For 8 crystals that contain antimony we calculated the formation energy and shear modulus with PET-OMAD-S, using UPET. The results are collected in the table below.

| crystal | formation energy (eV/atom) | shear modulus (GPa) |
|---|---|---|
| Ga7Sb3As3P (P1) | -0.2250 | 34.66 |
| Sb2PS2 (C2/m) | -0.1797 | 24.88 |
| AlGa2Sb2As (Cm) | -0.1835 | 29.89 |
| GaIn3Sb4 (P3m1) | -0.0692 | 20.07 |
| In3SbAs2 (Imm2) | -0.1474 | 22.71 |
| Ba4BiSb (I4mm) | -0.8263 | 13.93 |
| AlGa2InSb4 (Pmm2) | -0.1013 | 24.24 |
| Al3Ga6InSb2P12 (C2) | -0.2397 | 27.48 |

Of the crystals listed, Ga7Sb3As3P has the highest shear modulus (34.66 GPa) and Ba4BiSb has the lowest shear modulus (13.93 GPa). No clear trend links shear modulus to formation energy in this set of crystals. Splitting the table by whether the crystals contain arsenic gives a mean shear modulus of 29.09 GPa for those 3 crystals and 22.12 GPa for the rest.